# Crystals with the zinc-blende structure: computed lattice parameter a, band gap and bulk modulus

The following table holds the lattice parameter a, band gap and bulk modulus of 12 crystals with the zinc-blende structure. All values come from calculations with r2SCAN+D4 in VASP 6.6.1.

```
crystal  a (Å)  band gap (eV)  bulk modulus (GPa)
BeO       3.79            7.8               223.3
AlN       4.36            3.9               215.6
InN       4.99            0.0               141.4
BeSe      5.15            3.1                81.7
AlP       5.46            1.9                92.8
InP       5.89            1.1                68.7
MgSe      5.92            3.4                51.3
ZnTe      6.09            1.9                50.6
CdSe      6.12            1.0                53.6
GaBi      6.32            0.0                44.0
MgTe      6.44            3.2                38.8
CdTe      6.53            1.2                42.1
```

In most cases a larger lattice parameter a comes with a lower bulk modulus. A case that does not fit is the comparison of AlP (lattice parameter a 5.46 Å, bulk modulus 92.8 GPa) with BeSe (lattice parameter a 5.15 Å, bulk modulus 81.7 GPa), where the larger lattice parameter a is accompanied by a higher bulk modulus.